For 11 crystals that contain magnesium, the effective hole mass, band gap and effective electron mass were calculated with PBEsol, using GPAW, and are summarised in the table. Unlike the other values, the mean atomic mass was not calculated but taken from the formula.

```
crystal              mean atomic mass (u)  hole mass (mₑ)  band gap (eV)  electron mass (mₑ)
MgZnCd2TeS3 (P1)                       67             0.3           1.33                0.15
MgZnS2 (P3m1)                          38             0.5           2.38                0.20
MgZn3Cd4Te8 (I-4m2)                   106             0.2           0.93                0.08
Li4Mg4Bi3As (P-43m)                    69             0.1           0.53                0.06
MgZn5O6 (R3)                           37             0.6           1.10                0.18
MgHfO3 (Cmce)                          50             1.4           3.22                0.56
Mg3Cd5SeS7 (P3m1)                      59             0.4           1.11                0.16
Mg6Zn2Te7Se (Imm2)                     78             0.5           0.51                0.27
Mg2Pt3O8 (R-3m)                        59             1.9           1.71                0.85
Mg2ZnCdSe4 (Cm)                        68             0.3           1.38                0.12
Mg2ZnHg2Te5 (Cm)                      115             0.2           0.73                0.08
```

On the whole, the effective hole mass is larger where the effective electron mass is larger, although the tendency is not strict. The tendency does not hold for Mg6Zn2Te7Se compared with MgZn5O6. With effective electron mass values of 0.27 mₑ and 0.18 mₑ, their effective hole masses are 0.5 mₑ and 0.6 mₑ, so the effective hole mass of Mg6Zn2Te7Se is smaller. Averaged over the 3 crystals that contain oxygen, the effective electron mass is 0.53 mₑ. For the remaining crystals the average is 0.14 mₑ.